What follows is a table of 14 point defects in crystals that contain antimony. The distance to the site's neighbours and density of states near the Fermi level in it were calculated at the PBEsol level with the unnamed plane-wave code.

| crystal | crystal structure | defect | mean distance to neighbours (Å) | DOS within 0.4 eV of the Fermi level (states/eV per atom) |
|---|---|---|---|---|
| FeSb3 | Im-3 | Bi-doped, cell of 32 atoms | 2.5744 | 0.74 |
| MnCuSb | half-Heusler | Bi-doped, cell of 24 atoms | 2.6477 | 0.53 |
| SrPtSb | P-6m2 | 12.5% Sn, +0.75% biaxial strain in the (0001) plane | 2.6206 | 0.48 |
| In7Sb2As5 | C2/m | Se-doped, cell of 28 atoms | 2.8801 | 0.47 |
| Ta2AgSb3 | P-4m2 | Hg-doped, cell of 24 atoms | 2.8494 | 0.45 |
| Cu3SbTe4 | I-42m | Ag-doped, cell of 32 atoms | 2.7004 | 0.41 |
| Zn2Ni2SbAs | P4mm | Ga-doped, cell of 24 atoms | 2.6584 | 0.37 |
| In6Sb2As3P | Cm | Cd-doped, cell of 24 atoms | 2.9036 | 0.34 |
| ZnSiSb2 | R3m | Al-doped, cell of 52 atoms | 2.7047 | 0.22 |
| In3Sb2P | P3m1 | 25% Ge | 2.6563 | 0.22 |
| In2SbAs | R3m | Sn-doped, cell of 28 atoms | 2.7535 | 0.14 |
| Al4SbP3 | R3m | Ge-doped, cell of 32 atoms | 2.4356 | 0.12 |
| GaIn4Sb5 | R3m | 5% Te | 2.9239 | 0.09 |
| AlIn2Sb2As | P3m1 | 5.56% Si | 2.6117 | 0.09 |

In this table I can't see any clear relation between density of states near the Fermi level and distance to the site's neighbours. Splitting the table helps here: 6 crystals contain indium, with a mean density of states near the Fermi level of 0.23 states/eV per atom, while the others average 0.41 states/eV per atom.